Calculations with the unnamed plane-wave code at the PBEsol level supply the transverse speed of sound, basal-plane Drude plasma energy and longitudinal speed of sound of the 14 crystals of space group P4/mmm assembled in the table.

<table>
<tr><th>crystal</th><th>transverse speed of sound (km/s)</th><th>basal-plane Drude plasma energy (eV)</th><th>longitudinal speed of sound (km/s)</th></tr>
<tr><td>Al2PtW</td><td>2.6</td><td>6.1</td><td>5.07</td></tr>
<tr><td>CuAg2Rh</td><td>2.2</td><td>6.4</td><td>4.58</td></tr>
<tr><td>CuIr</td><td>2.2</td><td>8.1</td><td>4.73</td></tr>
<tr><td>NiIr3</td><td>3.1</td><td>7.8</td><td>5.48</td></tr>
<tr><td>La2CuPd</td><td>1.3</td><td>5.1</td><td>3.26</td></tr>
<tr><td>TaCo2Cu</td><td>3.1</td><td>2.9</td><td>5.66</td></tr>
<tr><td>ZrTiC2</td><td>5.4</td><td>3.3</td><td>8.96</td></tr>
<tr><td>AgAu</td><td>1.5</td><td>8.4</td><td>3.59</td></tr>
<tr><td>Ta2VMo3</td><td>2.5</td><td>8.0</td><td>5.28</td></tr>
<tr><td>Ti2NiMo</td><td>2.6</td><td>4.8</td><td>5.75</td></tr>
<tr><td>Sc2AlGa</td><td>3.0</td><td>3.6</td><td>5.63</td></tr>
<tr><td>AgRh3</td><td>3.0</td><td>6.8</td><td>5.52</td></tr>
<tr><td>TiNb2Ru3</td><td>2.8</td><td>5.4</td><td>5.95</td></tr>
<tr><td>Ti2AlRu</td><td>2.9</td><td>3.8</td><td>6.10</td></tr>
</table>

In most of these crystals a higher basal-plane Drude plasma energy is matched by a lower longitudinal speed of sound, although this holds as a tendency rather than a rule. One pair that goes against it is NiIr3 and La2CuPd. Although NiIr3 has the higher basal-plane Drude plasma energy, 7.8 eV compared with 5.1 eV, its longitudinal speed of sound of 5.48 km/s is higher than the 3.26 km/s of La2CuPd. A further exception is found in Ta2VMo3 and CuAg2Rh: Ta2VMo3 has the higher basal-plane Drude plasma energy (8.0 eV against 6.4 eV), yet its longitudinal speed of sound of 5.28 km/s is higher than the 4.58 km/s of CuAg2Rh. The 4 crystals that contain titanium have a mean basal-plane Drude plasma energy of 4.3 eV, compared with 6.3 eV for the remainder. At one end of the range of basal-plane Drude plasma energies stands AgAu with 8.4 eV, at the other TaCo2Cu with 2.9 eV.